This data set lists the lattice parameter a and maximum zone-centre phonon frequency without LO shift of 6 crystals of space group P6_3mc, all calculated with r2SCAN in the unnamed code.

| crystal | a (Å) | max. phonon at Γ, no LO shift (cm⁻¹) |
|---|---|---|
| SiC | 3.0776 | 929.2 |
| GeC | 3.2247 | 784.9 |
| SiGe | 3.9122 | 414.6 |
| SiSn | 4.2466 | 351.5 |
| ZnS | 3.8083 | 340.5 |
| ZnSe | 4.0049 | 246.8 |

The lattice parameters a and maximum zone-centre phonon frequencies without LO shift in the table broadly move in opposite directions, so that a crystal with a larger lattice parameter a usually has a lower maximum zone-centre phonon frequency without LO shift. An example that runs the other way is SiGe, whose lattice parameter a of 3.9122 Å is larger than the 3.8083 Å of ZnS, while its maximum zone-centre phonon frequency without LO shift, 414.6 cm⁻¹, is higher than the 340.5 cm⁻¹ found for ZnS. Among the crystals listed, the largest lattice parameter a belongs to SiSn (4.2466 Å) and the smallest lattice parameter a to SiC (3.0776 Å).